Crystals that contain zinc: effective hole mass, minimum direct gap and density

This table lists the effective hole mass, minimum direct gap and density of 15 crystals that contain zinc, calculated with PBEsol in VASP 6.6.1.

| crystal | structure | hole mass (mₑ) | minimum direct gap (eV) | density (g/cm³) |
|---|---|---|---|---|
| ZnCdB4H16 | Cmm2 | 0.9 | 3.6 | 2.13 |
| ZnS | P3m1 | 0.4 | 2.1 | 4.21 |
| MgZn4CdS6 | C2 | 0.4 | 2.0 | 3.96 |
| Mg3Zn2SnO6 | Cm | 2.0 | 1.6 | 4.49 |
| Zn3Al2O6 | R3m | 1.3 | 1.6 | 4.97 |
| Mg3Zn3Se2S4 | Cm | 0.6 | 1.6 | 4.07 |
| Mg2Zn3PbTe6 | P3m1 | 0.5 | 1.2 | 5.24 |
| Zn4PbTe5 | R3m | 0.3 | 1.2 | 5.97 |
| Zn5TeSe4 | I-4m2 | 0.2 | 1.0 | 5.45 |
| Zn3CdTe4 | Cm | 0.2 | 1.0 | 5.78 |
| ZnPbS2 | P6_3mc | 0.6 | 0.9 | 5.47 |
| Zn3In2O6 | R3m | 0.7 | 0.6 | 6.17 |
| ZnGa2GeO6 | I4/m | 0.8 | 0.5 | 5.71 |
| ZnCd3Te3Se | R3m | 0.1 | 0.4 | 5.77 |
| Zn6Te2SeS3 | P3m1 | 0.3 | 0.3 | 5.04 |

Within the table, the minimum direct gap is largest for ZnCdB4H16, at 3.6 eV, and smallest for Zn6Te2SeS3, at 0.3 eV. As a tendency, the minimum direct gap is smaller for crystals whose density is higher. Zn4PbTe5 and Zn6Te2SeS3 run against the tendency: with a density of 5.97 g/cm³ against 5.04 g/cm³, Zn4PbTe5 has the higher density, whereas its minimum direct gap, 1.2 eV against 0.3 eV, is larger.